### Crystals of space group Fmm2: Debye temperature, shear modulus and Poisson's ratio

Here, 10 crystals of space group Fmm2 are listed with their Debye temperature, shear modulus and Poisson's ratio. Each value was computed with PBEsol in the unnamed plane-wave code.

```
crystal,elastic Debye temperature (K),shear modulus (GPa),Poisson's ratio
Nb4CN3,742.89,202,0.24
Ti3MoSi2,615.23,116,0.23
V3MoSi2,586.50,111,0.28
MgCu2SiSe2S2,312.53,27,0.34
ZnCu2SnSe2S2,277.72,28,0.33
Cu2HgSiSe2S2,261.87,27,0.34
ZnCu2PbSe2S2,229.92,22,0.35
ZnAg2GeSe2S2,226.42,19,0.36
In2Ag2Te3Se,162.23,14,0.36
Ga2Tl2Te3Se,158.65,16,0.27
```

The columns for Poisson's ratio and shear modulus show a trend. The shear modulus mostly decreases as the Poisson's ratio increases. The trend does not hold for MgCu2SiSe2S2 and Ga2Tl2Te3Se. MgCu2SiSe2S2 has a Poisson's ratio of 0.34, while Ga2Tl2Te3Se has 0.27. However, MgCu2SiSe2S2 has a shear modulus of 27 GPa, which is higher than the 16 GPa of Ga2Tl2Te3Se. A mean Poisson's ratio of 0.34 is found for the 7 crystals that contain selenium. The remaining crystals give a mean of 0.25.